In the table below, 11 crystals with the cubic perovskite structure are listed together with their lattice parameter a and density, which were calculated with PBE using VASP 6.6.1.

| crystal | a (Å) | density (g/cm³) |
|---|---|---|
| BaTaO3 | 4.129 | 8.64 |
| ScBiO3 | 4.073 | 7.42 |
| LaCrO3 | 3.898 | 6.70 |
| TlSnF3 | 4.713 | 6.03 |
| GeSnO3 | 4.055 | 5.96 |
| SrZrO3 | 4.175 | 5.18 |
| CsGeI3 | 6.018 | 4.47 |
| CsTlCl3 | 5.592 | 4.21 |
| RbGeI3 | 5.984 | 4.18 |
| KCaF3 | 4.481 | 2.51 |
| KCaCl3 | 5.400 | 1.96 |

In this set, the lattice parameter a is largest for CsGeI3 and smallest for LaCrO3, with values of 6.018 Å and 3.898 Å. A larger lattice parameter a tends to go with a lower density in this table.

An exception is found in CsGeI3 and KCaF3: CsGeI3 has the larger lattice parameter a of the two (6.018 Å against 4.481 Å), yet its density is higher than that of KCaF3 (4.47 g/cm³ against 2.51 g/cm³). Although the lattice parameter a of BaTaO3 (4.129 Å) is close to that of GeSnO3 (4.055 Å), their density differs clearly: 8.64 g/cm³ against 5.96 g/cm³. A mean lattice parameter a of 4.066 Å is found for the 5 crystals that contain oxygen, compared with 5.365 Å for the rest.

The densities obtained with PBE are usually slightly too low, since this method usually gives volumes slightly larger than measured.